### Band gaps for a set of crystals that contain gallium

With HSE03 in the unnamed plane-wave code, the band gaps were calculated for 8 crystals that contain gallium. The table collects the results. The geometries come from an earlier relaxation with PBEsol. Unlike the other columns, the mean atomic mass was not calculated but taken from the formula.

| crystal | structure | mean atomic mass (u) | band gap (eV) |
|---|---|---|---|
| AlGa5SbN5 | P3m1 | 47.3 | 0.000 |
| GaTlSe2 | R-3m | 108.0 | 0.000 |
| Ga4SbAs3 | P-43m | 78.2 | 0.661 |
| AlGa4Sb5 | R3m | 91.5 | 0.809 |
| GaP | R-3m | 50.3 | 1.293 |
| ScGa2Cu3O6 | C2/m | 39.3 | 2.642 |
| Sc2GaIn2N5 | R3m | 45.9 | 2.753 |
| Sc4AlGaIn4N10 | Pm | 43.8 | 2.753 |

Crystals with a higher mean atomic mass mostly have a smaller band gap, though not every pair follows this. Against this tendency, AlGa4Sb5 has a higher mean atomic mass than AlGa5SbN5 (91.5 u against 47.3 u) but a larger band gap (0.809 eV against 0.000 eV). Of the entries, 3 contain scandium. Their mean band gap is 2.716 eV, while the remaining crystals average 0.553 eV.